## Calculated band gaps of crystals that contain silicon

The calculations cover 19 crystals that contain silicon. They were run with r2SCAN+rVV10 in the unnamed plane-wave code. The table collects the resulting band gaps. The mean atomic mass follows from the formula, not from the calculations.

```
crystal    structure  mean atomic mass (u)  band gap (eV)
SiI4            Pa-3                 107.1           3.05
LaSi            Pnma                  83.5           0.00
WSi2          I4/mmm                  80.0           0.00
YSi             Cmcm                  58.5           0.00
Si3Ru2          Pbcn                  57.3           0.66
MoSi2         P6_222                  50.7           0.15
NbSi2         P6_222                  49.7           0.00
NiSi2       fluorite                  38.3           0.00
CaSi            Cmcm                  34.1           0.00
SiS2           I-42d                  30.7           3.35
SiS2            Ibam                  30.7           3.09
SiF4           I-43m                  20.8           8.80
Al2SiO5         Pnnm                  20.3           5.55
SiC      zinc blende                  20.0           1.68
SiO2           I-42d                  20.0           6.57
SiO2          Cmc2_1                  20.0           6.44
SiO2            Imma                  20.0           6.00
SiO2            Ima2                  20.0           6.34
SiO2        P4_32_12                  20.0           6.35
```

Crystals with a larger band gap mostly have a lower mean atomic mass. This is a tendency, not a strict rule. SiI4 and NiSi2 do not fit the tendency. SiI4 has a larger band gap (3.05 eV, against 0.00 eV for NiSi2). Its mean atomic mass is higher all the same (107.1 u, against 38.3 u). Among the crystals that contain oxygen, 6 in all, the mean band gap is 6.21 eV. Among the remaining ones it is 1.60 eV.